## Table of effective electron mass and transverse speed of sound for crystals that contain barium

The table lists effective electron mass and transverse speed of sound for 9 crystals that contain barium. All values were calculated with PBEsol in GPAW 26.7.0.

```
crystal	structure	electron mass (mₑ)	transverse speed of sound (km/s)
BaLiBi	P-6m2	0.065	1.8
Ba2WTeO8	I-4	0.931	2.1
Ba2HF3	R3m	1.594	2.3
Ba2TeS5	Cmm2	0.420	2.5
BaHfS3	cubic perovskite	0.208	2.8
BaZr2PbO6	P4/mmm	0.887	3.5
BaSrHf2O6	Fm-3m	0.456	3.7
BaSnO3	cubic perovskite	0.160	3.7
BaZrO3	cubic perovskite	0.474	4.0
```

The largest effective electron mass is that of Ba2HF3, at 1.594 mₑ. The smallest effective electron mass is that of BaLiBi, at 0.065 mₑ. The effective electron mass does not follow the transverse speed of sound in any clear way in these data.